**Calculated elastic constant C33, elastic constant C13, lattice parameter a and maximum zone-centre phonon frequency without LO shift of crystals of space group P-6 that contain carbon**

Calculations with PET-OMat-S in UPET provided the elastic constant C33, elastic constant C13, lattice parameter a and maximum zone-centre phonon frequency without LO shift of 9 crystals of space group P-6 that contain carbon, which are presented in the following table.

| crystal | C33 (GPa) | C13 (GPa) | a (Å) | max. phonon at Γ, no LO shift (cm⁻¹) |
|---|---|---|---|---|
| TaRuCN | 438 | 223.99 | 5.1866 | 664 |
| TaWCN | 657 | 168.30 | 5.2418 | 797 |
| Ta2VC3 | 564 | 151.22 | 5.1948 | 762 |
| TaVCN | 607 | 150.28 | 5.1176 | 787 |
| TaNb2Cr3C6 | 551 | 142.51 | 5.1151 | 757 |
| TaNbCN | 599 | 142.43 | 5.2985 | 773 |
| NbVC2 | 534 | 140.87 | 5.1644 | 737 |
| Ta2NbC3 | 585 | 137.12 | 5.3484 | 747 |
| NbAlC2 | 405 | 130.98 | 5.2480 | 654 |

For most pairs of crystals in the table, the one with the higher maximum zone-centre phonon frequency without LO shift also has the higher elastic constant C33. An exception is Ta2VC3. Its maximum zone-centre phonon frequency without LO shift (762 cm⁻¹) is higher than that of Ta2NbC3 (747 cm⁻¹), yet its elastic constant C33, 564 GPa, is lower than the 585 GPa of Ta2NbC3. The maximum zone-centre phonon frequency without LO shift ranges from 654 cm⁻¹ for NbAlC2 to 797 cm⁻¹ for TaWCN.